## Crystals that contain nitrogen and their volumes per atom

This table gives volumes per atom for 11 crystals that contain nitrogen. The values are not measured. They were calculated with PBE, using VASP. Only the mean atomic mass does not come from the calculations. It is computed from the formula.

```
crystal   structure  volume per atom (Å³)  mean atomic mass (u)
AlN              P2                 12.34                    20
Ga3N4         P-43m                 13.63                    38
CaZr2N3      P4/mmm                 17.80                    44
Zr3AlN4       Pm-3m                 11.63                    45
Ga4AsN3       Pm-3m                 12.58                    49
Ca2Ge3N      P6/mmm                 21.64                    52
TaMnN2        P-4m2                 12.79                    66
Zr3N     Cu3Au type                 17.28                    72
HoMoN2        P-6m2                 16.77                    72
TaRhN2       P4/mmm                 10.62                    78
Ta3BN3         P4mm                 11.81                    85
```

The largest volume per atom in the table belongs to Ca2Ge3N (21.64 Å³), and the smallest to TaRhN2 (10.62 Å³). Knowing the mean atomic mass of a crystal in this table does not tell us much about its volume per atom.

Densities from PBE are usually slightly lower than measured, because the calculated volumes are slightly larger.